# The density of states near the Fermi level and Fermi velocity of crystals that contain germanium

The table lists the density of states near the Fermi level and Fermi velocity of 6 crystals that contain germanium, calculated with vdW-DF-cx in Quantum ESPRESSO. The geometry of each crystal was taken from a previous relaxation with PBE. The mean atomic mass is not a result of the calculations. It follows directly from the chemical formula.

| crystal | structure | DOS within 0.2 eV of the Fermi level (states/eV per atom) | mean Fermi velocity (×10⁵ m/s) | mean atomic mass (u) |
|---|---|---|---|---|
| PtGe2 | I4/mmm | 0.56 | 6.1 | 113.45 |
| PtGe2 | P6/mmm | 0.73 | 5.7 | 113.45 |
| ZrTaGe2 | R-3m | 0.55 | 4.4 | 104.36 |
| ScHgGe | half-Heusler | 0.72 | 4.4 | 106.06 |
| ScTlGe | half-Heusler | 0.90 | 4.2 | 107.32 |
| ScInGe | half-Heusler | 0.98 | 4.2 | 77.47 |

A mean Fermi velocity of 4.3 ×10⁵ m/s is found for the 3 crystals that contain scandium, against 5.4 ×10⁵ m/s for the remaining ones. There is a general trend in the table. When the mean atomic mass is higher, the Fermi velocity is in most cases higher as well. An exception can be seen in ScTlGe and ZrTaGe2. With a mean atomic mass of 107.32 u against 104.36 u, ScTlGe has the higher mean atomic mass, and still its Fermi velocity is lower: 4.2 ×10⁵ m/s against 4.4 ×10⁵ m/s for ZrTaGe2.